**Crystals of two elements: Fermi velocity and formation energy**

Below are 9 crystals of two elements. For each one the table gives the Fermi velocity and formation energy, as calculated with AM05 in SIESTA.

| crystal | structure | mean Fermi velocity (×10⁵ m/s) | formation energy (eV/atom) |
|---|---|---|---|
| TiRh | R-3m | 4.2 | −0.47 |
| VAl3 | I4/mmm | 2.2 | −0.30 |
| SnAs | rock salt | 15.0 | −0.09 |
| AlRu | CsCl type | 5.7 | −0.61 |
| Cu2Pt | P-3m1 | 8.4 | −0.08 |
| HgS | rock salt | 5.3 | −0.22 |
| VH | rock salt | 3.1 | −0.27 |
| MgAg3 | Cu3Au type | 12.4 | −0.16 |
| SnP | rock salt | 14.3 | −0.04 |

On the whole, Fermi velocity and formation energy go together here: where the Fermi velocity is higher, the formation energy is usually higher too. Counterexample: AlRu, Fermi velocity 5.7 ×10⁵ m/s, formation energy −0.61 eV/atom, against VH, Fermi velocity 3.1 ×10⁵ m/s, formation energy −0.27 eV/atom. The Fermi velocity is higher for AlRu, the formation energy lower. The highest formation energy in the table belongs to SnP (−0.04 eV/atom). The lowest formation energy belongs to AlRu (−0.61 eV/atom).